Status of the maximum atomic spin moment and maximum gap near the Fermi level calculations for point defects in crystals that contain oxygen

Below are the maximum atomic spin moment and maximum gap near the Fermi level for 10 point defects in crystals that contain oxygen. I obtained every value from r2SCAN calculations run in VASP 6.6.1.

```
crystal    crystal structure                                    defect  max. spin moment of an atom (μB)  max. gap near the Fermi level (eV)
SiO2                P4_12_12                                  12.5% Fe                               3.3                                2.57
BiVO4                 I4_1/a  far pair of Cl dopants, cell of 24 atoms                               1.0                                1.40
Ca2PbO4                 Pbam              Ca vacancy, cell of 27 atoms                               0.6                                1.52
Mg2ZrO4                I-42d                                   6.25% N                               0.6                                2.07
SnO2                  rutile                                  3.12% As                               0.4                                0.44
MgTiO3                   R-3                                    25% Nb                               0.4                                3.79
ZrHf3O8                 Amm2                 Y-doped, cell of 24 atoms                               0.4                                3.86
ScAlO3                   R32                Ge-doped, cell of 40 atoms                               0.3                                3.02
Ba2LaTaO6                R-3                Zr-doped, cell of 40 atoms                               0.1                                4.11
YAsO4                 I4_1/a                Ca-doped, cell of 24 atoms                               0.1                                4.64
```

As far as I can see, the maximum atomic spin moment tends to run against the maximum gap near the Fermi level: where the maximum gap near the Fermi level is larger, the maximum atomic spin moment is usually smaller. The trend fails for SiO2 with 12.5% Fe and SnO2 with 3.12% As. SiO2 with 12.5% Fe leads in maximum gap near the Fermi level, 2.57 eV to 0.44 eV, and yet its maximum atomic spin moment of 3.3 μB is larger than the 0.4 μB of SnO2 with 3.12% As. The same kind of exception appears for Y-doped ZrHf3O8 and Ge-doped ScAlO3. With 3.86 eV, the maximum gap near the Fermi level of Y-doped ZrHf3O8 is larger than the 3.02 eV of Ge-doped ScAlO3, yet the maximum atomic spin moment of Y-doped ZrHf3O8, 0.4 μB, is larger than that of Ge-doped ScAlO3, 0.3 μB.